Calculated values of maximum atomic spin moment and gap between filled and empty levels are given below for 8 point defects in crystals that contain oxygen. All were obtained with PBE in GPAW. Structures relaxed previously with r2SCAN were used for these calculations.

| crystal | crystal structure | defect | max. spin moment of an atom (μB) | gap between filled and empty levels (eV) |
|---|---|---|---|---|
| Rb3TaO8 | I-42m | Rb vacancy (12-fold site), cell of 23 atoms | 0.076 | 0.000 |
| ZnIn4CdO8 | F-43m | N-doped, cell of 28 atoms | 0.245 | 0.000 |
| ZrHfGe2O8 | I-4 | Sb-doped, cell of 24 atoms | 0.232 | 0.000 |
| ZrO2 | Pca2_1 | 12.5% N | 0.270 | 0.726 |
| WO3 | ReO3 type | N-doped, cell of 32 atoms | 0.265 | 0.000 |
| GeSn3O8 | R-3 | Sn vacancy, cell of 23 atoms | 0.386 | 0.000 |
| Na2MgC2O6 | R-3 | Pb-doped, cell of 44 atoms | 0.133 | 0.559 |
| Zn3TeO6 | R3 | Te vacancy, cell of 39 atoms | 0.425 | 0.000 |

No clear relation between the maximum atomic spin moment and the gap between filled and empty levels is found in this table. Values of the maximum atomic spin moment range from 0.076 μB for the Rb vacancy in Rb3TaO8 to 0.425 μB for the Te vacancy in Zn3TeO6.